Using VASP with mBJ+SOC, we obtained the minimum direct gaps of 13 crystals of two elements, listed below. The crystal structures were relaxed beforehand with PBEsol. The mean atomic mass is not a calculated result but follows directly from the formula.

| crystal | mean atomic mass (u) | minimum direct gap (eV) |
|---|---|---|
| SnS (zinc blende) | 75.38 | 1.17 |
| PbTe (rock salt) | 167.40 | 0.24 |
| AlSb (zinc blende) | 74.37 | 2.03 |
| Ba3Ge2 (P4_32_12) | 111.45 | 0.81 |
| InSb (zinc blende) | 118.29 | 0.24 |
| GaAs (zinc blende) | 72.32 | 1.35 |
| SnS (wurtzite) | 75.38 | 1.06 |
| SnS (Pnma) | 75.38 | 1.11 |
| GaSb (zinc blende) | 95.74 | 0.67 |
| Ba3Si2 (P4_32_12) | 93.63 | 0.74 |
| PbSe (rock salt) | 143.09 | 0.33 |
| Li3Sb (P6_3/mmc) | 35.65 | 2.33 |
| Li3P (P6_3/mmc) | 12.95 | 2.84 |

- Down a single group of the periodic table, the minimum direct gap declines step by step: AlSb 2.03 eV, GaSb 0.67 eV, InSb 0.24 eV.
- The minimum direct gap and the mean atomic mass broadly move in opposite directions: where the minimum direct gap is larger, the mean atomic mass is mostly lower.
- For AlSb and GaAs the pattern is reversed: AlSb leads in minimum direct gap (2.03 eV against 1.35 eV), yet its mean atomic mass is higher (74.37 u against 72.32 u).